Elastic constant C44 and minimum optical phonon frequency of crystals that contain carbon

The table lists the elastic constant C44 and minimum optical phonon frequency of 9 crystals that contain carbon, calculated with LDA in the unnamed plane-wave code. The mean atomic masses were not computed but derived from the formulas.

| crystal | structure | mean atomic mass (u) | C44 (GPa) | min. optical phonon at Γ (cm⁻¹) |
|---|---|---|---|---|
| Cs2PdC2 | P-3m1 | 79 | 4.38 | 27.0 |
| Rb2PdC2 | P-3m1 | 60 | 5.26 | 39.6 |
| K2PdC2 | P-3m1 | 42 | 6.28 | 55.9 |
| Na2PdC2 | P-3m1 | 35 | 10.02 | 93.2 |
| Tl4C3 | R-3m | 122 | 26.79 | 32.4 |
| Sc4C3 | R-3m | 31 | 54.20 | 99.8 |
| TaGeC2 | P6_3mc | 69 | 55.91 | 49.1 |
| Zr5Si2C3 | R-3m | 55 | 140.82 | 76.4 |
| WMo2C3 | P-6m2 | 69 | 298.36 | 171.9 |

In general, the minimum optical phonon frequency increases with the elastic constant C44, though not in every case. The trend does not always hold. TaGeC2 has a higher elastic constant C44 than Na2PdC2 (55.91 GPa against 10.02 GPa), yet its minimum optical phonon frequency is lower: 49.1 cm⁻¹ compared with 93.2 cm⁻¹. Averaged over the 4 crystals that contain palladium, the elastic constant C44 is 6.48 GPa. For the remaining crystals it is 115.22 GPa.